This table lists the formation energy, Young's modulus and density of states near the Fermi level of 16 crystals of space group I4/mmm, calculated with PBEsol in VASP.

```
crystal   formation energy (eV/atom)  Young's modulus (GPa)  DOS within 0.2 eV of the Fermi level (states/eV per atom)
CaGe2                         −0.355                     54                                                        0.4
Au8Pt                          0.007                     83                                                        0.3
CuAuSn                        −0.130                     93                                                        0.3
SrAg2Ge2                      −0.382                     94                                                        0.3
HfAu2                         −0.626                    110                                                        0.5
Hf2Hg                         −0.200                    131                                                        0.8
Zr2Pd                         −0.494                    139                                                        0.7
BaIr2P2                       −0.898                    144                                                        0.5
Cr2Tl                          0.558                    187                                                        0.9
CaRh2Si2                      −1.015                    205                                                        0.3
Zr2TaP3                       −1.101                    218                                                        0.5
TiNb2CN2                      −1.217                    423                                                        0.4
ZrTi2N3                       −1.895                    435                                                        0.4
TiNb2N3                       −1.462                    437                                                        0.5
Hf2TiC3                       −0.944                    449                                                        0.1
HfTa2C3                       −0.804                    543                                                        0.3
```

In general, a higher formation energy is accompanied by a lower Young's modulus, with some exceptions. One case that departs from this is Cr2Tl, whose formation energy of 0.558 eV/atom exceeds the −0.382 eV/atom of SrAg2Ge2, while its Young's modulus of 187 GPa is higher than the 94 GPa of SrAg2Ge2.